Results for crystals of space group R32 (density and volume per atom)

What follows are calculated density and volume per atom for 15 crystals of space group R32. I did the calculations in VASP at the PBE level. Unlike the other columns, the mean atomic mass needs no calculation. The formula determines it.

\begin{tabular}{lrrr}
\hline
crystal & density (g/cm³) & mean atomic mass (u) & volume per atom (Å³) \\
\hline
B3C2 & 3.0 & 11 & 6.2 \\
SnF5 & 5.9 & 36 & 10.0 \\
B3P2 & 3.0 & 19 & 10.3 \\
SiC5 & 2.0 & 15 & 12.5 \\
SiO2 & 2.0 & 20 & 16.4 \\
Mo3Si4 & 5.5 & 57 & 17.3 \\
PtSeS3 & 6.0 & 74 & 20.7 \\
Zr2S3 & 4.3 & 56 & 21.5 \\
Si5Ge2 & 2.9 & 41 & 23.3 \\
Ge & 5.2 & 73 & 23.4 \\
Na3La2P3 & 3.9 & 55 & 23.5 \\
ScInS3 & 3.4 & 51 & 25.1 \\
In & 6.3 & 115 & 30.2 \\
Hg3P2 & 6.9 & 133 & 31.7 \\
Sn3S5 & 3.2 & 65 & 33.8 \\
\hline
\end{tabular}

- Where the mean atomic mass is higher, the volume per atom is mostly larger as well.
- An exception I noticed is PtSeS3: its mean atomic mass of 74 u is above the 51 u of ScInS3, but its volume per atom, 20.7 Å³, is smaller than the 25.1 Å³ I get for ScInS3.
- The same happens with Mo3Si4 and Si5Ge2. The mean atomic mass is 57 u for Mo3Si4 and 41 u for Si5Ge2, so the mean atomic mass of Mo3Si4 is higher, and still the volume per atom of Mo3Si4 (17.3 Å³) is smaller than that of Si5Ge2 (23.3 Å³).
- I get the largest volume per atom for Sn3S5 (33.8 Å³) and the smallest volume per atom for B3C2 (6.2 Å³).